The volume per atom and density of crystals that contain carbon

We calculated the volume per atom and density of 12 crystals that contain carbon. The method was PBE, and the program was VASP. The results fill the table below. Volumes from PBE tend to be a little too large. As a result, the densities come out slightly low.

| crystal | structure | volume per atom (Å³) | density (g/cm³) |
|---|---|---|---|
| Ta8C3N5 | Pmmm | 11.02 | 14.64 |
| HfRuC | P-62m | 12.50 | 12.91 |
| Ta2NbC3 | Pmc2_1 | 12.13 | 11.20 |
| ZrHfC2 | Cm | 12.80 | 9.52 |
| ZrRuC | P-62m | 12.74 | 8.87 |
| TiRuC | P-62m | 11.12 | 8.01 |
| Zr3TaAl2C2 | P3m1 | 16.57 | 6.67 |
| PbCO4 | I4_1md | 16.29 | 4.81 |
| TaSi7C8 | P3m1 | 10.97 | 4.48 |
| SiSn2CO8 | C2 | 14.30 | 3.93 |
| LiGaC | P6_3/mmc | 12.59 | 3.90 |
| CaCdC2O6 | R-3 | 12.38 | 3.65 |

The volume per atom ranges from 10.97 Å³ for TaSi7C8 up to 16.57 Å³ for Zr3TaAl2C2. In this set, the density does not track the volume per atom. The two seem unrelated. Density is mass per volume, and this holds atom by atom too. It is the mean atomic mass over the volume per atom. In u and Å³, multiplying by 1.6605 gives g/cm³. 3 crystals in the table contain oxygen. Their mean volume per atom is 14.32 Å³. For the rest, it is 12.49 Å³. Similar volume per atom does not mean similar density. ZrRuC and LiGaC show this, with a volume per atom of 12.74 Å³ and 12.59 Å³ but a density of 8.87 g/cm³ and 3.90 g/cm³.